The table holds calculated maximum zone-centre phonon frequency without LO shift and minimum optical phonon frequency. It covers 10 crystals of space group R3m. The method is MACE-MPA-0, and the program is MACE 0.3.16. The mean atomic mass follows directly from the formula of each crystal.

<table>
<tr><th>crystal</th><th>max. phonon at Γ, no LO shift (cm⁻¹)</th><th>mean atomic mass (u)</th><th>min. optical phonon at Γ (cm⁻¹)</th></tr>
<tr><td>Sc3PO7</td><td>975.50</td><td>25.26</td><td>47.2</td></tr>
<tr><td>MgHfO3</td><td>650.65</td><td>50.16</td><td>-65.8</td></tr>
<tr><td>ZrNbSiC</td><td>467.24</td><td>56.06</td><td>126.1</td></tr>
<tr><td>TiBiO3</td><td>453.83</td><td>60.97</td><td>98.1</td></tr>
<tr><td>TiTaVC</td><td>578.67</td><td>72.94</td><td>69.5</td></tr>
<tr><td>ZnAlSbSe</td><td>319.27</td><td>73.27</td><td>46.4</td></tr>
<tr><td>Zr3Ta4C7</td><td>677.19</td><td>77.25</td><td>67.6</td></tr>
<tr><td>CoNi3Pd4</td><td>259.72</td><td>82.59</td><td>46.5</td></tr>
<tr><td>GaInSbP</td><td>318.11</td><td>84.32</td><td>47.4</td></tr>
<tr><td>GaIn4As5</td><td>232.70</td><td>90.36</td><td>31.1</td></tr>
</table>

A higher mean atomic mass tends to go with a lower maximum zone-centre phonon frequency without LO shift. Zr3Ta4C7 and ZrNbSiC run against this tendency. The mean atomic mass of Zr3Ta4C7 is higher, at 77.25 u against 56.06 u. Yet its maximum zone-centre phonon frequency without LO shift is higher, at 677.19 cm⁻¹ against 467.24 cm⁻¹. The maximum zone-centre phonon frequency without LO shift ranges from 232.70 cm⁻¹ for GaIn4As5 to 975.50 cm⁻¹ for Sc3PO7.

In the phonon table, imaginary frequencies are listed with a minus sign. Any entry of this kind means the structure is not stable in this form.